GPAW calculations with PBE supplied the minimum direct gap, surface energy relative to the bulk and H2, ionisation energy and electron affinity of the 6 films with (110) faces that contain silicon tabulated below.

```
crystal,crystal structure,film,minimum direct gap (eV),surface energy against bulk and H2 (J/m²),ionisation energy (eV),electron affinity (eV)
SiC(110),zinc blende,"7.7 Å, H-capped",2.18,-0.09,5.1,3.0
Si(110),diamond,"3.9 Å, H-capped",2.15,0.13,5.1,3.0
Si2Sn(110),Imma,"3.9 Å, H-capped",3.00,0.19,5.8,2.8
SiGe(110),zinc blende,"4.0 Å, H-capped",2.15,0.21,5.0,2.9
SiSn(110),zinc blende,"10.7 Å, H-capped",1.13,0.28,4.6,3.6
SiGe2Sn(110),I-42d,"8.3 Å, H-capped",1.19,0.34,4.6,3.6
```

The minimum direct gap and the ionisation energy mostly rise together in this table.